**Table of mean nearest-neighbour distance and density: crystals of space group P6_3/mmc**

This table holds calculated mean nearest-neighbour distance and density for 10 crystals of space group P6_3/mmc. The method is PBEsol, and the program is GPAW 26.7.0. The mean atomic mass is derived from the formula alone.

```
crystal	mean nearest-neighbour distance (Å)	mean atomic mass (u)	density (g/cm³)
RuSi	2.3277	64.6	6.4
LiGaSb	2.8623	66.1	5.4
CsHgBr3	3.0169	114.6	5.5
KZnP	2.6961	45.2	3.2
TiAs	2.5355	61.4	6.1
Zr2Al	2.8446	69.8	5.8
SrLiSn	3.0883	71.1	4.3
AlBiO3	1.9709	56.8	7.4
MoN	2.1444	55.0	9.3
CaAgAs	2.7691	74.3	5.7
```

Mean nearest-neighbour distance ranges from 1.9709 Å for AlBiO3 to 3.0883 Å for SrLiSn. By and large, the crystals with the higher density are those with the smaller mean nearest-neighbour distance. Compare CsHgBr3 with KZnP. With 5.5 g/cm³, CsHgBr3 has the higher density (against 3.2 g/cm³), yet its mean nearest-neighbour distance of 3.0169 Å is larger than the 2.6961 Å of KZnP.